This record gives calculated density, volume per atom and lattice parameter c for 11 crystals of the WC type. The calculations were run in VASP with LAK.

| crystal | density (g/cm³) | volume per atom (Å³) | c (Å) |
|---|---|---|---|
| VN | 6.157 | 8.8 | 2.66 |
| WN | 15.904 | 10.3 | 2.92 |
| VSe | 6.801 | 15.9 | 3.27 |
| HfS | 9.995 | 17.5 | 3.47 |
| TiSe | 5.971 | 17.6 | 3.41 |
| NbAl | 5.617 | 17.7 | 4.67 |
| HfSe | 10.791 | 19.8 | 3.64 |
| HfAl | 8.518 | 20.0 | 4.79 |
| MoSb | 8.841 | 20.4 | 3.61 |
| LiMg | 1.226 | 21.2 | 5.08 |
| LuHf | 11.162 | 26.3 | 5.33 |

The volume per atom was largest for LuHf (26.3 Å³) and smallest for VN (8.8 Å³). In most cases, the crystals with the larger volume per atom also showed the larger lattice parameter c. Against the tendency, MoSb shows a larger volume per atom than NbAl (20.4 Å³ vs. 17.7 Å³), while its lattice parameter c is smaller (3.61 Å vs. 4.67 Å). Similar volume per atom did not mean similar lattice parameter c here: HfS and NbAl had 17.5 Å³ and 17.7 Å³, but 3.47 Å and 4.67 Å. The 4 crystals that contain hafnium had a mean volume per atom of 20.9 Å³, the others one of 16.0 Å³.